Using CP2K with LDA, we calculated the surface energy and mean nearest-neighbour distance of 11 films with (11-20) faces that contain tin. The results are tabulated here.

```
crystal,crystal structure,film,surface energy (J/m²),mean nearest-neighbour distance (Å)
GeSn2C(11-20),R3m,3.9 Å,0.7,2.17
MgSnN2(11-20),R3m,5.1 Å,1.7,1.97
GeSnTeSe(11-20),R3m,4.2 Å,0.3,2.65
Ge2SnTe2Se(11-20),P3m1,6.3 Å,0.5,2.63
SnC(11-20),R-3m,3.5 Å,0.9,1.75
SnPbTeS(11-20),R3m,4.3 Å,0.3,2.70
Cu2AgSn(11-20),P-6m2,4.1 Å,1.1,2.47
SnPbTeSe(11-20),R3m,8.8 Å,0.4,2.82
GeSnTeS(11-20),R3m,8.3 Å,0.4,2.56
CdSnTe2(11-20),R-3m,8.7 Å,0.4,2.85
CdSnAs2(11-20),R-3m,6.0 Å,0.8,2.66
```

Crystals with a larger mean nearest-neighbour distance tend to have a lower surface energy. An exception is CdSnAs2(11-20), whose mean nearest-neighbour distance of 2.66 Å exceeds that of GeSnTeS(11-20) (2.56 Å), yet whose surface energy (0.8 J/m²) is higher than that of GeSnTeS(11-20) (0.4 J/m²).

The trend is also broken by SnPbTeSe(11-20), whose mean nearest-neighbour distance (2.82 Å) is larger than that of GeSnTeSe(11-20) (2.65 Å) but whose surface energy (0.4 J/m²) is higher than the 0.3 J/m² found for GeSnTeSe(11-20). Among all entries, CdSnTe2(11-20) has the largest mean nearest-neighbour distance at 2.85 Å, while SnC(11-20) has the smallest at 1.75 Å.